# Crystals of space group I-4m2 that contain selenium: calculated elastic constant C11, Poisson's ratio and elastic constant C33

Calculations with LDA in CP2K supply the elastic constant C11, Poisson's ratio and elastic constant C33 of the 10 crystals of space group I-4m2 that contain selenium gathered in the following table.

| crystal | C11 (GPa) | Poisson's ratio | C33 (GPa) |
|---|---|---|---|
| Hg5Se2S3 | 89.2 | 0.386 | 71 |
| Hg5TeSe4 | 81.0 | 0.380 | 63 |
| Cd3SeS2 | 91.4 | 0.369 | 74 |
| Cd5Se2S3 | 90.6 | 0.369 | 73 |
| In2CuBiSe2 | 86.5 | 0.357 | 65 |
| Mg3SeS2 | 86.5 | 0.344 | 68 |
| Zn2CdSeS2 | 116.9 | 0.333 | 99 |
| In2CuAsSe2 | 106.8 | 0.330 | 84 |
| Zn5TeSe2S2 | 125.7 | 0.309 | 97 |
| ScBSe3 | 155.3 | 0.287 | 172 |

Of the crystals listed, ScBSe3 has the highest elastic constant C11, 155.3 GPa, and Hg5TeSe4 the lowest, 81.0 GPa. A higher elastic constant C11 is, for the most part, accompanied by a higher elastic constant C33. For Zn5TeSe2S2, the elastic constant C11 of 125.7 GPa exceeds the 116.9 GPa of Zn2CdSeS2, yet its elastic constant C33 is lower, 97 GPa against 99 GPa, contrary to the trend. Not all of these crystals are necessarily makeable, and calculations of this kind do not settle the question. Some exist only on paper.